# Computed distance to the site's neighbours, density of states near the Fermi level and change in volume per atom of selected point defects in crystals that contain iron

We calculated the distance to the site's neighbours, density of states near the Fermi level and change in volume per atom of 15 point defects in crystals that contain iron with PBE, using VASP 6.6.1. The table shows the results.

```
crystal	crystal structure	defect	mean distance to neighbours (Å)	DOS within 0.4 eV of the Fermi level (states/eV per atom)	change in volume (%)
FeB4	Pnnm	6.25% P	1.89	0.44	5.23
AlFeCo2	P4/mmm	12.5% Ge	2.49	0.46	0.22
In2FeS4	spinel	25% Co	2.38	0.51	-8.01
SrFeO2	P4/mmm	25% P	2.25	0.53	27.32
Ga2FeNi5N2	I4/mmm	10% In	2.44	0.55	6.24
Fe2Co3	I4/mmm	25% Zn	2.49	0.79	0.89
Fe3CoNi8	Pmmm	6.25% Au	2.58	0.86	3.09
Fe3N	P6_322	O-doped, cell of 24 atoms	1.98	0.87	1.12
LuFe2	cubic Laves	25% Sc	2.96	0.92	-1.91
Fe4Co3Ni	P4/mmm	16.7% Cu	2.49	0.95	0.48
Fe	bcc	Ag-doped, cell of 32 atoms	2.56	0.96	2.77
FePd	R-3m	6.25% Mn	2.74	0.98	0.33
Fe2CoNi	P4/mmm	12.5% Cu	2.64	1.09	0.30
V6FeNi	Pm-3	Ga-doped, cell of 32 atoms	2.66	1.14	1.19
Fe3Re	P6_3/mmc	16.7% Ti	2.56	1.17	0.53
```

Fe3Re with 16.7% Ti has the highest density of states near the Fermi level in the table, 1.17 states/eV per atom, and FeB4 with 6.25% P has the lowest, 0.44 states/eV per atom. The density of states near the Fermi level and the distance to the site's neighbours tend to rise together: a higher density of states near the Fermi level usually goes with a larger distance to the site's neighbours. Fe3Re with 16.7% Ti goes against this tendency: its density of states near the Fermi level is higher than that of LuFe2 with 25% Sc (1.17 states/eV per atom against 0.92 states/eV per atom), yet its distance to the site's neighbours is smaller (2.56 Å against 2.96 Å). A similar density of states near the Fermi level does not mean a similar distance to the site's neighbours here: Fe3CoNi8 with 6.25% Au and O-doped Fe3N have 0.86 states/eV per atom and 0.87 states/eV per atom, but 2.58 Å and 1.98 Å.